The table gives volume per atom and density of 16 crystals of space group P6_3mc. These are calculated values, obtained with PET-MAD-S 1.6 in UPET. Note on the mass column: it is taken from the formula and was not calculated.

```
crystal   mean atomic mass (u)  volume per atom (Å³)  density (g/cm³)
CdTe                     120.0                35.211            5.660
Cd3TeSe2                 103.8                30.922            5.574
WN                        98.9                10.086           16.286
ZnPbSeS                   95.9                25.914            6.145
MgHgSe2                   95.7                28.040            5.668
CdSe                      95.7                28.843            5.509
CdS                       72.2                25.362            4.730
NaCdP                     55.5                25.264            3.645
HfGeO4                    52.5                25.089            3.476
NaSnN                     51.9                17.614            4.893
MgBeSe2                   47.8                21.600            3.676
AlGa2P3                   43.2                20.367            3.524
ZrTiC2                    40.8                13.326            5.081
NbSiC2                    36.3                12.251            4.914
GeSiC2                    31.2                11.141            4.648
ZrSi2C3                   30.6                12.303            4.126
```

- The volume per atom ranges from 10.086 Å³ for WN to 35.211 Å³ for CdTe.
- In most cases, a larger volume per atom goes with a higher mean atomic mass.
- An exception: MgBeSe2 has a larger volume per atom than WN (21.600 Å³, 10.086 Å³), but a lower mean atomic mass (47.8 u, 98.9 u).
- Mean volume per atom: 12.255 Å³ for the 4 crystals that contain carbon, 24.526 Å³ for the rest.